This table holds calculated maximum gap near the Fermi level and outward shift of the neighbours for 7 point defects in crystals that contain silicon. The calculations used PBEsol as implemented in the unnamed plane-wave code.

| crystal | crystal structure | defect | max. gap near the Fermi level (eV) | mean outward shift of neighbours (Å) |
|---|---|---|---|---|
| Si3CO8 | C2 | O vacancy (site 2 of 4), cell of 23 atoms | 5.559 | −0.4 |
| YScSiO5 | C2 | O vacancy (site 9 of 10), cell of 31 atoms | 2.644 | −0.2 |
| Mg4SiGeO8 | I-4 | O vacancy (next to 1 Si), cell of 27 atoms | 2.556 | −0.2 |
| SiGe5N8 | Pm | Ge vacancy (site 4 of 5), cell of 27 atoms | 1.625 | 0.0 |
| Si2Ge3SnN8 | R3m | Ge vacancy, cell of 27 atoms | 0.980 | 0.1 |
| SiC | P6_3mc | Si vacancy (site 3 of 3), cell of 47 atoms | 0.512 | 0.3 |
| SiGeSnN4 | Cm | Si vacancy (4-fold site), cell of 27 atoms | 0.760 | 0.4 |

A larger outward shift of the neighbours mostly goes with a smaller maximum gap near the Fermi level in this table. The Si vacancy in SiGeSnN4 has a larger outward shift of the neighbours than the Si vacancy in SiC (0.4 Å against 0.3 Å). Its maximum gap near the Fermi level is nevertheless larger: 0.760 eV against 0.512 eV. The 3 crystals that contain oxygen have a mean maximum gap near the Fermi level of 3.586 eV, the others one of 0.969 eV.